**Crystals of space group R3c: mean nearest-neighbour distance and Young's modulus**

This page gathers mean nearest-neighbour distance and Young's modulus for 14 crystals of space group R3c. None of these numbers are measured. They come from PET-MAD-S 1.6 calculations run in UPET. The mean atomic mass column is not computed by the method. It is fixed by the formula of each crystal.

| crystal | mean nearest-neighbour distance (Å) | Young's modulus (GPa) | mean atomic mass (u) |
|---|---|---|---|
| Cu3AsS3 | 2.25 | 52.40 | 51.68 |
| HgPbF3 | 2.42 | 27.74 | 92.96 |
| HfZnO3 | 1.99 | 213.47 | 58.37 |
| ZnSiO3 | 1.82 | 379.47 | 28.29 |
| LiNbO3 | 1.91 | 157.66 | 29.57 |
| SrHgF3 | 2.43 | 30.53 | 69.04 |
| CaHgI3 | 3.15 | 10.76 | 124.27 |
| LiAgH3 | 1.90 | 60.51 | 23.57 |
| Na3AsS3 | 2.51 | 34.95 | 34.30 |
| CaHgF3 | 2.30 | 50.16 | 59.53 |
| GaInC3N6 | 1.38 | 88.27 | 27.69 |
| AlInS3 | 2.43 | 108.57 | 47.60 |
| LiTaO3 | 1.93 | 216.40 | 47.18 |
| CaHgBr3 | 2.93 | 15.94 | 96.08 |

If you compare pairs of crystals, the one with the higher Young's modulus mostly has the smaller mean nearest-neighbour distance. Not every pair follows this. For LiTaO3 the Young's modulus is 216.40 GPa and the mean nearest-neighbour distance is 1.93 Å. For GaInC3N6 they are 88.27 GPa and 1.38 Å. So the higher Young's modulus here comes with the larger mean nearest-neighbour distance.

We see the same kind of exception with HfZnO3 and LiAgH3. With 213.47 GPa, HfZnO3 has a higher Young's modulus than LiAgH3 at 60.51 GPa, but HfZnO3 has a mean nearest-neighbour distance of 1.99 Å, which is larger than the 1.90 Å found for LiAgH3. The highest Young's modulus in the table belongs to ZnSiO3 (379.47 GPa). The lowest Young's modulus belongs to CaHgI3 (10.76 GPa).